**Computed volume per atom and density of crystals that contain rhodium**

Using VASP with PBEsol, the volume per atom and density were calculated for 9 crystals that contain rhodium, and the table below presents them side by side.

```
crystal     structure  volume per atom (Å³)  density (g/cm³)
Al4NiRhRu2       Cmmm                 12.87            7.607
Al4CoRhRu2       Cmmm                 12.73            7.693
Al3CoPtRh        Immm                 12.95            9.361
Al4PtRh2Ru       P4mm                 13.39            9.452
ScRh6Te2C2         Pm                 15.02            9.466
Rh6Sn5B2        P-62m                 16.00            9.839
NbCoAgRh         Pmmm                 14.09           10.685
LiRhPb4          I422                 22.32           11.640
Rh9Mo           P-6m2                 13.70           12.389
```

If we order the crystals by volume per atom, we see that those with a larger volume per atom mostly also have a higher density, though not in every case. Compare Rh6Sn5B2 with Rh9Mo: Rh6Sn5B2 has the larger volume per atom, 16.00 Å³ against 13.70 Å³, while its density of 9.839 g/cm³ is lower than the 12.389 g/cm³ of Rh9Mo. Density follows directly from two quantities: the mean atomic mass and the volume per atom. Dividing the first, in u, by the second, in Å³, and multiplying by 1.6605 yields the density in g/cm³.

Whether all of these crystals can be made is not something calculations of this kind can show, and a number of them exist only on paper.